Using PBEsol in the unnamed plane-wave code, we calculated the distance to the site's neighbours, gap between filled and empty levels and change in volume per atom of 10 point defects in crystals that contain oxygen, and the results are listed below.

\begin{tabular}{lrrrrr}
\hline
crystal & crystal structure & defect & mean distance to neighbours (Å) & gap between filled and empty levels (eV) & change in volume (\%) \\
\hline
Sc2O3 & C2/m & La-doped, cell of 30 atoms & 2.37 & 3.6 & 4.286 \\
ZrO2 & P2\_1/c & Pb-doped, cell of 24 atoms & 2.22 & 2.3 & 1.761 \\
Ta2O5 & Pmmn & 5\% Ge & 2.41 & 0.5 & 2.786 \\
LaVO4 & P2\_1/c & Sn-doped, cell of 24 atoms & 1.97 & 0.4 & 3.203 \\
V2O5 & Pmmn & Zr-doped, cell of 28 atoms & 2.04 & 0.2 & -2.531 \\
Ba4Ta2O9 & P6\_3/m & Ti-doped, cell of 30 atoms & 1.84 & 0.0 & -1.005 \\
GeNi2O4 & spinel & Al-doped, cell of 28 atoms & 1.93 & 0.0 & -0.190 \\
Zr2HfSnS2O6 & Fmm2 & Nb-doped, cell of 24 atoms & 1.93 & 0.0 & -1.620 \\
Ta3NbN4O4 & Cm & 25\% C & 2.00 & 0.0 & 1.931 \\
ScFeBi2O6 & R3 & Sn-doped, cell of 40 atoms & 2.07 & 0.0 & 1.772 \\
\hline
\end{tabular}

A larger distance to the site's neighbours mostly comes with a larger gap between filled and empty levels in this table, though not in every case. Exceptions exist. Take Sn-doped ScFeBi2O6: its distance to the site's neighbours, 2.07 Å, is larger than that of Sn-doped LaVO4, 1.97 Å. Yet its gap between filled and empty levels, 0.0 eV, is smaller than that of Sn-doped LaVO4, 0.4 eV.